## Computed formation energy, volume per atom and band gap of selected crystals that contain magnesium

The table below gives the formation energy, volume per atom and band gap of 11 crystals that contain magnesium, which I calculated with LDA in GPAW 26.7.0.

| crystal | structure | formation energy (eV/atom) | volume per atom (Å³) | band gap (eV) |
|---|---|---|---|---|
| Mg3PbS4 | Pm-3m | −1.21 | 19.403 | 0.000 |
| LiMgBi | half-Heusler | −0.48 | 24.682 | 0.679 |
| Mg2PbBiBr3 | P4/mmm | −0.93 | 29.008 | 0.000 |
| MgNiSb | half-Heusler | −0.46 | 17.430 | 0.000 |
| MgZnSe2 | Pmc2_1 | −0.94 | 23.386 | 1.831 |
| MgO | wurtzite | −2.92 | 11.417 | 3.536 |
| MgAuSn | half-Heusler | −0.53 | 21.368 | 0.000 |
| CsMgAgSe2 | P-4m2 | −0.41 | 29.092 | 0.363 |
| MgO | P6_3/mmc | −2.98 | 10.695 | 3.494 |
| Mg2Pb | antifluorite | −0.15 | 25.463 | 0.000 |
| MgZnF4 | Cmmm | −3.13 | 10.700 | 4.848 |

Where the formation energy is higher, the band gap tends to be smaller. The tendency does not hold for LiMgBi and Mg3PbS4. Although LiMgBi has the higher formation energy, −0.48 eV/atom compared with −1.21 eV/atom, its band gap of 0.679 eV is larger than the 0.000 eV of Mg3PbS4. I find a mean band gap of 0.000 eV for the 3 crystals that contain lead and of 1.844 eV for the remainder.